**Volume per atom and band gap for a set of crystals of space group P2/c**

The following table presents calculated values of the volume per atom and band gap for 8 crystals of space group P2/c. The calculations were performed in VASP with PBE. Unlike the other columns, the mean atomic mass is not calculated but is determined by the formula alone.

| crystal | volume per atom (Å³) | mean atomic mass (u) | band gap (eV) |
|---|---|---|---|
| TiVSi4 | 13.453 | 35.19 | 0.000 |
| Ti4CN | 13.074 | 36.25 | 0.000 |
| ZrGeO4 | 12.705 | 37.98 | 3.310 |
| ZrSnO4 | 14.475 | 45.66 | 3.281 |
| LaNbO4 | 13.989 | 49.30 | 3.399 |
| MgZnPbN2 | 14.589 | 64.98 | 0.000 |
| Zr4CN | 16.961 | 65.15 | 0.000 |
| Hf4CN | 16.137 | 123.33 | 0.000 |

Crystals with a higher mean atomic mass tend to have a larger volume per atom as well, although the relation is not strict. The tendency does not hold for ZrGeO4 and TiVSi4. The mean atomic mass is 37.98 u for ZrGeO4 and 35.19 u for TiVSi4, but the volume per atom of ZrGeO4, 12.705 Å³, is smaller than the 13.453 Å³ of TiVSi4.

Measured band gaps are usually larger than those calculated with PBE.